Effective electron mass and band gap of crystals of space group C2/m

For 8 crystals of space group C2/m, the table reports effective electron mass and band gap as obtained from calculations with r2SCAN+rVV10. These calculations were carried out in VASP.

```
crystal,electron mass (mₑ),band gap (eV)
TiPtS4,0.43,0.45
InBN2,0.25,0.44
AlB2N3,0.47,3.42
PtSnS4,0.44,1.00
HfPtS4,0.40,0.78
GeSnO3,0.33,0.77
Mg3Bi2S2Cl8,0.98,2.23
ZrPtS4,0.41,0.76
```

- Where the effective electron mass is larger, the band gap is usually larger as well.
- One exception concerns TiPtS4 and HfPtS4. Of the two, TiPtS4 has the larger effective electron mass, at 0.43 mₑ compared with 0.40 mₑ. Its band gap of 0.45 eV is nevertheless smaller than the 0.78 eV found for HfPtS4.
- Averaged over the 4 crystals that contain platinum, the band gap is 0.75 eV. For the rest of the table the mean is 1.72 eV.
- Moving one element down its group gives the series TiPtS4 0.45 eV, ZrPtS4 0.76 eV, HfPtS4 0.78 eV. The band gap goes up with each step.